Table of maximum gap near the Fermi level and distance to the site's neighbours for point defects in crystals that contain gallium

The maximum gap near the Fermi level and distance to the site's neighbours given here for 21 point defects in crystals that contain gallium are calculated values (PBEsol, VASP).

```
crystal      crystal structure                                                               defect  max. gap near the Fermi level (eV)  mean distance to neighbours (Å)
Ga2In3P5                 I-4m2                                                               20% Te                               0.367                            2.805
GaCuI4                     I-4                                           Cd-doped, cell of 30 atoms                               1.385                            2.792
Al5GaSb6                    Pm                                           Mg-doped, cell of 24 atoms                               0.620                            2.755
AlGa3Sb4                  Pmm2                                           Te-doped, cell of 32 atoms                               0.202                            2.752
GaAlAs2                   P3m1                                           Pb-doped, cell of 36 atoms                               0.310                            2.751
Al5GaAs6                  Pmm2                                           Sb-doped, cell of 24 atoms                               1.048                            2.604
Al2Ga4AsP5                  Cm                                                             8.33% Sn                               0.910                            2.538
Ga2In2AsP3                  Pm                                                               25% Cd                               0.408                            2.519
Ga2InP3                   P3m1                                           Mg-doped, cell of 24 atoms                               0.957                            2.478
AlGa3Sb2As2              P-4m2                                                             16.7% Zn                               0.316                            2.465
AlGaAsP                   Pmm2                                                             12.5% Zn                               1.037                            2.384
GaIn2P3                   P3m1                                           Zn-doped, cell of 24 atoms                               0.644                            2.356
AlGa3P4                  P-42m                    8.33% Si, +2.4% biaxial strain in the (001) plane                               0.995                            2.295
ScAlGa2N4                P-42m                                           Pb-doped, cell of 32 atoms                               1.369                            2.293
GaBP2                     P3m1                                           Ge-doped, cell of 36 atoms                               0.244                            2.281
MgGa2O4                   Imma                                           In-doped, cell of 28 atoms                               2.462                            2.141
GaAlP2                     R3m  C-doped, +4.5% biaxial strain in the (0001) plane, cell of 28 atoms                               0.457                            2.062
InGaZnO4                   R3m                                           Sn-doped, cell of 28 atoms                               0.780                            2.039
GaAlN2                    P3m1                      25% O, +0.5% biaxial strain in the (0001) plane                               0.886                            2.027
AlGa4InN6                 P3m1                                                             8.33% Fe                               0.640                            1.971
Al3Ga3In2N8                 Pm                                           Ge-doped, cell of 32 atoms                               1.119                            1.927
```

Among the listed crystals, the distance to the site's neighbours is largest for Ga2In3P5 with 20% Te (2.805 Å) and smallest for Ge-doped Al3Ga3In2N8 (1.927 Å). The data give no indication of a systematic dependence of the distance to the site's neighbours on the maximum gap near the Fermi level. Grouping the table by whether the crystals contain nitrogen gives a mean distance to the site's neighbours of 2.054 Å for those 4 crystals and 2.472 Å for the others.